Table of electron affinity and ionisation energy for films that contain nitrogen

The electron affinity and ionisation energy of 15 films that contain nitrogen were obtained from PBE calculations run in CP2K, and the results are tabulated here. The crystal structures had been relaxed with PBEsol before these calculations.

| crystal | crystal structure | film | electron affinity (eV) | ionisation energy (eV) |
|---|---|---|---|---|
| Sc5AlN6(100) | C2/m | 19.9 Å | 3.334 | 3.37 |
| ScN(001) | rock salt | 8.9 Å | 3.481 | 3.53 |
| YScIn2N4(010) | Cm | 8.3 Å | 3.782 | 3.88 |
| Ta2VN3(10-11) | P-62m | 4.8 Å | 3.912 | 3.98 |
| MgGeN2(11-20) | R-3m | 4.4 Å | 4.124 | 4.14 |
| ScGaInN3(11-20) | P3m1 | 9.5 Å | 4.392 | 4.47 |
| Al5InN6(010) | C2/m | 13.3 Å | 4.075 | 4.49 |
| ZnCdNF(11-20) | P3m1 | 5.1 Å | 4.721 | 4.81 |
| B2PN(11-20) | P3m1 | 7.2 Å | 3.907 | 4.93 |
| AlN(11-20) | P6_3/mmc | 6.6 Å | 2.838 | 5.00 |
| MgSiN2(110) | I-42d | 9.8 Å | 2.727 | 5.41 |
| Al2Ga3P4N(11-20) | R3m | 5.6 Å | 4.854 | 5.42 |
| GaAlN2(11-20) | P3m1 | 4.7 Å | 3.795 | 5.43 |
| BaCSNCl(010) | P2_1/m | 4.6 Å | 2.310 | 6.46 |
| Ge2N2O(010) | Cc | 10.8 Å | 4.799 | 6.70 |

Of the crystals in the table, Ge2N2O(010) had the highest ionisation energy, at 6.70 eV, and Sc5AlN6(100) the lowest, at 3.37 eV. Within this table, no clear connection was found between the ionisation energy of a crystal and its electron affinity. B2PN(11-20) and AlN(11-20) had nearly the same ionisation energy, 4.93 eV and 5.00 eV, but clearly different electron affinities, 3.907 eV and 2.838 eV. Of the crystals in the table, 4 contain scandium. Their ionisation energy averaged 3.81 eV, whereas the others averaged 5.16 eV.